**Calculated effective hole mass, density and effective electron mass of crystals of space group Cmc2_1 that contain arsenic**

Calculated values of effective hole mass, density and effective electron mass are given below for 6 crystals of space group Cmc2_1 that contain arsenic. All were obtained with r2SCAN using the unnamed plane-wave code.

```
crystal   hole mass (mₑ)  density (g/cm³)  electron mass (mₑ)
Ba2MgAs2            0.46             4.55               0.433
Ge2As2O             0.57             4.77               0.335
Mg2AsN3             1.32             3.83               0.289
Sr2ZnAsP            0.35             4.38               0.184
Ga3As2P             0.19             4.94               0.161
In3As2P             0.10             5.28               0.034
```

The density ranges from 3.83 g/cm³ for Mg2AsN3 to 5.28 g/cm³ for In3As2P. Crystals with a larger effective hole mass tend to have a lower density. This tendency is not followed by Ge2As2O and Sr2ZnAsP. Although Ge2As2O has the larger effective hole mass (0.57 mₑ against 0.35 mₑ), its density is higher (4.77 g/cm³ against 4.38 g/cm³).